Calculated distance to the site's neighbours and maximum gap near the Fermi level of 11 point defects in crystals that contain bismuth are collected in the table. All values were obtained with rev-vdW-DF2 in VASP 6.6.1.

| crystal | crystal structure | defect | mean distance to neighbours (Å) | max. gap near the Fermi level (eV) |
|---|---|---|---|---|
| Bi2Te3 | R-3m | I-doped, cell of 35 atoms | 3.28 | 0.36 |
| GeBi3SbTe7 | P3m1 | Se-doped, cell of 36 atoms | 2.91 | 0.30 |
| Ge2BiSbTe5 | P3m1 | 5% As | 2.84 | 0.39 |
| Bi2BrClO2 | P4mm | Hf-doped, cell of 24 atoms | 2.09 | 2.51 |
| CuBiSCl2 | Cmcm | 16.7% Zn | 2.36 | 0.44 |
| GeBi2Sb2Te7 | P-3m1 | Br-doped, cell of 36 atoms | 3.11 | 0.27 |
| GeBiSbSe4 | R3m | Sn-doped, cell of 28 atoms | 2.95 | 0.30 |
| BiI | C2/m | S-doped, cell of 24 atoms | 2.63 | 0.41 |
| MnBi2Te2S2 | R3m | 12.5% Sn | 2.95 | 0.25 |
| Ge2Bi2Te5 | P-3m1 | P-doped, cell of 36 atoms | 2.86 | 0.59 |
| GeBi4Te7 | P-3m1 | Sb-doped, cell of 36 atoms | 3.19 | 0.38 |

- The distance to the site's neighbours spans from 2.09 Å for Hf-doped Bi2BrClO2 to 3.28 Å for I-doped Bi2Te3.
- A larger maximum gap near the Fermi level is, in most cases, accompanied by a smaller distance to the site's neighbours.
- Compared with MnBi2Te2S2 with 12.5% Sn, I-doped Bi2Te3 has a larger maximum gap near the Fermi level (0.36 eV against 0.25 eV) but a larger distance to the site's neighbours (3.28 Å against 2.95 Å), contrary to the trend.
- Crystals that contain tellurium, 7 in number, have a mean distance to the site's neighbours of 3.02 Å, whereas the others have one of 2.51 Å.